**The Fermi velocity, elastic constant C44 and Poisson's ratio of crystals that contain copper**

Calculations with PBE in SIESTA gave the Fermi velocity, elastic constant C44 and Poisson's ratio of 6 crystals that contain copper. These values are collected in the table.

```
crystal,mean Fermi velocity (×10⁵ m/s),C44 (GPa),Poisson's ratio
CdCu2Sn (P-6m2),9.562,21.2,0.417
Al3Cu (P-3m1),10.059,38.5,0.329
Li2InCu (Heusler),10.453,44.7,0.296
ZrAlCu2 (Heusler),7.040,67.9,0.330
NiCu2Sn (F-43m),8.246,73.1,0.410
ZrCu2Hg (Heusler),5.549,93.0,0.306
```

In most pairs of crystals, the one with the higher Fermi velocity has the lower elastic constant C44. Li2InCu and CdCu2Sn break the tendency. With 10.453 ×10⁵ m/s, the Fermi velocity of Li2InCu is higher than the 9.562 ×10⁵ m/s of CdCu2Sn. Its elastic constant C44, 44.7 GPa, is higher than the 21.2 GPa of CdCu2Sn. In Fermi velocity, Li2InCu leads the table with 10.453 ×10⁵ m/s. ZrCu2Hg comes last with 5.549 ×10⁵ m/s.